## Table of lattice parameter c and mean nearest-neighbour distance for crystals of space group R-3m that contain selenium

With PBE+D4 in VASP 6.6.1, the lattice parameter c and mean nearest-neighbour distance were calculated for 6 crystals of space group R-3m that contain selenium, and the table collects the results. Only the mean atomic mass is taken directly from the formula.

| crystal | mean atomic mass (u) | c (Å) | mean nearest-neighbour distance (Å) |
|---|---|---|---|
| Bi2Se3 | 131 | 28.384 | 2.905 |
| In2Se3 | 93 | 27.290 | 2.721 |
| Sb2Se3 | 96 | 28.092 | 2.835 |
| Bi2Te2Se | 150 | 29.732 | 3.057 |
| As2Se3 | 77 | 27.264 | 2.658 |
| Sb2TeSe2 | 106 | 28.568 | 2.880 |

The order of the crystals by mean nearest-neighbour distance matches their order by mean atomic mass in every position. No crystal in the table exceeds the mean nearest-neighbour distance of Bi2Te2Se (3.057 Å), and none falls below that of As2Se3 (2.658 Å).